Computed minimum direct gaps for a set of crystals of three elements

For 14 crystals of three elements, the minimum direct gaps were computed with RPBE. The program used was Elk 10.4.9. The table summarises the results. All structures had been relaxed beforehand, using PBEsol. We should point out that the mean atomic mass is simply obtained from the formula and was not calculated.

```
crystal                    mean atomic mass (u)  minimum direct gap (eV)
HgZnTe2 (R3m)                               130                    0.150
Sc6InN7 (R-3m)                               34                    1.208
CsCdF3 (cubic perovskite)                    60                    4.717
LaAlO3 (cubic perovskite)                    43                    3.734
InB3N4 (P-43m)                               25                    3.477
Al4SbP3 (P-43m)                              40                    0.608
HfSiC2 (P6_3mc)                              58                    1.113
Al4P3N (P-43m)                               27                    0.686
AlGa2N3 (P3m1)                               35                    2.390
Bi2SeO2 (I4/mmm)                            106                    1.564
BaTiO3 (Amm2)                                47                    2.579
CdZnS2 (P-4m2)                               60                    1.677
Cs2BrCl (Heusler)                            95                    5.314
KAlO2 (Fd-3m)                                25                    3.269
```

If we compare minimum direct gap and mean atomic mass, no consistent pattern emerges in this set. Of the crystals in the table, Cs2BrCl has the largest minimum direct gap, 5.314 eV, and HgZnTe2 has the smallest, 0.150 eV.